For 9 crystals of three elements, we calculated the minimum direct gaps with PBEsol+D3, using GPAW. The results are collected in the following table. The atomic positions and cell shapes were relaxed with r2SCAN first. No calculation is involved in the mean atomic mass. It is fixed by the formula.

<table>
<tr><th>crystal</th><th>structure</th><th>mean atomic mass (u)</th><th>minimum direct gap (eV)</th></tr>
<tr><td>LiZnSb</td><td>P6_3mc</td><td>64.7</td><td>0.4</td></tr>
<tr><td>MgAl2C2</td><td>P-3m1</td><td>20.5</td><td>2.9</td></tr>
<tr><td>ZnCd5Te6</td><td>P31m</td><td>116.1</td><td>0.6</td></tr>
<tr><td>Na2Si2O5</td><td>Ccc2</td><td>20.2</td><td>4.6</td></tr>
<tr><td>Al3InP4</td><td>P-4m2</td><td>40.0</td><td>1.5</td></tr>
<tr><td>Mg5ZnS6</td><td>C2/m</td><td>31.6</td><td>2.1</td></tr>
<tr><td>AlInP2</td><td>I-42d</td><td>50.9</td><td>1.6</td></tr>
<tr><td>CaZn5O6</td><td>P3m1</td><td>38.6</td><td>0.8</td></tr>
<tr><td>Mg4Te3Se</td><td>P-4m2</td><td>69.9</td><td>2.1</td></tr>
</table>

In most cases, the crystal with the higher mean atomic mass has the smaller minimum direct gap. Mg4Te3Se and CaZn5O6 go against this tendency. With a mean atomic mass of 69.9 u, Mg4Te3Se is above CaZn5O6 (38.6 u), while the minimum direct gap of Mg4Te3Se, 2.1 eV, is larger than that of CaZn5O6, 0.8 eV.

The mean minimum direct gap is 1.0 eV for the 4 crystals that contain zinc and 2.5 eV for all others. MgAl2C2 and Na2Si2O5 have nearly the same mean atomic mass (20.5 u and 20.2 u), but clearly different values of the minimum direct gap: 2.9 eV and 4.6 eV.